### Crystals that contain silicon, calculated density, effective hole mass and band gap

Calculations with r2SCAN in the unnamed plane-wave code were carried out for 6 crystals that contain silicon. The table lists the resulting density, effective hole mass and band gap. Unlike the other columns, the mean atomic mass came directly from the composition.

```
crystal	structure	density (g/cm³)	hole mass (mₑ)	band gap (eV)	mean atomic mass (u)
HfPtSi	half-Heusler	11.92	0.4	1.5	133.89
HfTi2SiO8	Pm	5.80	1.9	2.2	35.86
BaNa2SiTe4	I-42m	4.25	0.7	1.4	90.22
MgSiSb2	I-42d	4.07	0.2	1.2	73.98
TiSiC2	R3m	3.54	1.4	1.6	24.99
BeSiN2	Pna2_1	3.24	0.8	5.8	16.28
```

The upper end of the band gap range was 5.8 eV, for BeSiN2. The lower end was 1.2 eV, for MgSiSb2. Crystals with a larger effective hole mass generally had a larger band gap as well. Against the tendency, HfTi2SiO8 shows a larger effective hole mass than BeSiN2 (1.9 mₑ vs. 0.8 mₑ), while its band gap is smaller (2.2 eV vs. 5.8 eV).